### Calculated defect formation energy and outward shift of the neighbours for germanium vacancies in crystals that contain germanium

The table below lists the defect formation energy and outward shift of the neighbours of 11 germanium vacancies in crystals that contain germanium. All values were calculated with PET-OMat-S in UPET.

| crystal | crystal structure | defect | defect formation energy (eV) | mean outward shift of neighbours (Å) |
|---|---|---|---|---|
| Si4Ge5Sn | R3m | Ge vacancy (site 2 of 5), cell of 29 atoms | 2.525 | -0.6 |
| Si5Ge6Sn | P3m1 | Ge vacancy (site 4 of 6), cell of 35 atoms | 2.795 | -0.6 |
| Si2GeC | P3m1 | Ge vacancy (site 3 of 3), cell of 35 atoms | -1.151 | -0.5 |
| Si4Ge5Sn3 | P3m1 | Ge vacancy (site 5 of 5), cell of 35 atoms | 0.768 | -0.5 |
| Si11Ge3 | Cm | Ge vacancy (site 3 of 3), cell of 55 atoms | 3.419 | -0.4 |
| Si5Ge7 | Cm | Ge vacancy (site 7 of 7), cell of 35 atoms | 3.246 | -0.3 |
| SiGe3 | P-4m2 | Ge vacancy (next to 2 Ge and 2 Si), cell of 31 atoms | 2.906 | -0.3 |
| TiNiGe | Pnma | Ge vacancy, cell of 23 atoms | 2.976 | -0.1 |
| SrSc2HfGe2 | I4mm | Ge vacancy (9-fold site), cell of 29 atoms | 2.964 | 0.0 |
| Ge2SiN4 | Cc | Ge vacancy (site 2 of 2), cell of 27 atoms | 7.662 | 0.1 |
| Ge4SN4O | Cm | Ge vacancy (4-fold site), cell of 29 atoms | 9.323 | 0.1 |

- Of the crystals listed, the Ge vacancy in Ge4SN4O has the highest defect formation energy, at 9.323 eV, and the Ge vacancy in Si2GeC has the lowest defect formation energy, at -1.151 eV.
- The defect formation energy and the outward shift of the neighbours tend to go together here. Where the defect formation energy is higher, the outward shift of the neighbours is mostly larger as well.
- Compare the Ge vacancy in Si11Ge3 with the Ge vacancy in SrSc2HfGe2: the defect formation energy of the Ge vacancy in Si11Ge3 is higher (3.419 eV against 2.964 eV), while its outward shift of the neighbours is smaller (-0.4 Å against 0.0 Å). This runs against the tendency.
- Comparing the Ge vacancy in Si4Ge5Sn with the Ge vacancy in Si2GeC gives one more exception: the Ge vacancy in Si4Ge5Sn has a higher defect formation energy, 2.525 eV against -1.151 eV, yet a smaller outward shift of the neighbours, -0.6 Å against -0.5 Å.
- Although the defect formation energy of the Ge vacancy in SiGe3 (2.906 eV) is close to that of the Ge vacancy in SrSc2HfGe2 (2.964 eV), their outward shifts of the neighbours are well apart, at -0.3 Å and 0.0 Å.

Only neutral defects are included. Their energies are given for exchange of atoms with the pure elements.